**Computed mean nearest-neighbour distance and surface energy: films with (11-20) faces that contain tellurium**

For 16 films with (11-20) faces that contain tellurium, the mean nearest-neighbour distance and surface energy were calculated with PET-MAD-S 1.6. The calculations were run in UPET, and the results are collected in the table.

```json
[
  {"crystal": "Al2TeC(11-20)", "crystal structure": "R3m", "film": "9.1 Å", "mean nearest-neighbour distance (Å)": 2.10, "surface energy (J/m²)": 0.49},
  {"crystal": "Zn4CdTeSe4(11-20)", "crystal structure": "R3m", "film": "4.1 Å", "mean nearest-neighbour distance (Å)": 2.42, "surface energy (J/m²)": 0.28},
  {"crystal": "ZnHgTeSe(11-20)", "crystal structure": "R3m", "film": "4.3 Å", "mean nearest-neighbour distance (Å)": 2.49, "surface energy (J/m²)": 0.23},
  {"crystal": "Zn5Te4Se(11-20)", "crystal structure": "R3m", "film": "4.2 Å", "mean nearest-neighbour distance (Å)": 2.52, "surface energy (J/m²)": 0.29},
  {"crystal": "Zn2CdTe2Se(11-20)", "crystal structure": "P3m1", "film": "6.4 Å", "mean nearest-neighbour distance (Å)": 2.54, "surface energy (J/m²)": 0.30},
  {"crystal": "CdHg2Te2S(11-20)", "crystal structure": "P3m1", "film": "4.5 Å", "mean nearest-neighbour distance (Å)": 2.62, "surface energy (J/m²)": 0.17},
  {"crystal": "Hg2TeSe(11-20)", "crystal structure": "P3m1", "film": "9.1 Å", "mean nearest-neighbour distance (Å)": 2.67, "surface energy (J/m²)": 0.15},
  {"crystal": "CdHgTeSe(11-20)", "crystal structure": "R3m", "film": "9.1 Å", "mean nearest-neighbour distance (Å)": 2.67, "surface energy (J/m²)": 0.24},
  {"crystal": "MgPbTeSe(11-20)", "crystal structure": "R3m", "film": "8.5 Å", "mean nearest-neighbour distance (Å)": 2.70, "surface energy (J/m²)": 0.30},
  {"crystal": "Cd3HgTe3Se(11-20)", "crystal structure": "R3m", "film": "11.3 Å", "mean nearest-neighbour distance (Å)": 2.74, "surface energy (J/m²)": 0.25},
  {"crystal": "GeSn2Te2Se(11-20)", "crystal structure": "P3m1", "film": "4.3 Å", "mean nearest-neighbour distance (Å)": 2.77, "surface energy (J/m²)": 0.19},
  {"crystal": "GeTe(11-20)", "crystal structure": "R3m", "film": "16.9 Å", "mean nearest-neighbour distance (Å)": 2.78, "surface energy (J/m²)": 0.34},
  {"crystal": "GaInTe2(11-20)", "crystal structure": "R-3m", "film": "6.3 Å", "mean nearest-neighbour distance (Å)": 2.82, "surface energy (J/m²)": 0.33},
  {"crystal": "CdPbTe2(11-20)", "crystal structure": "R-3m", "film": "6.7 Å", "mean nearest-neighbour distance (Å)": 2.92, "surface energy (J/m²)": 0.39},
  {"crystal": "Pb3Te2Se(11-20)", "crystal structure": "P-3m1", "film": "9.1 Å", "mean nearest-neighbour distance (Å)": 2.96, "surface energy (J/m²)": 0.27},
  {"crystal": "SnPb4Te5(11-20)", "crystal structure": "R-3m", "film": "9.1 Å", "mean nearest-neighbour distance (Å)": 3.03, "surface energy (J/m²)": 0.26}
]
```

No clear relation between mean nearest-neighbour distance and surface energy is seen in this table.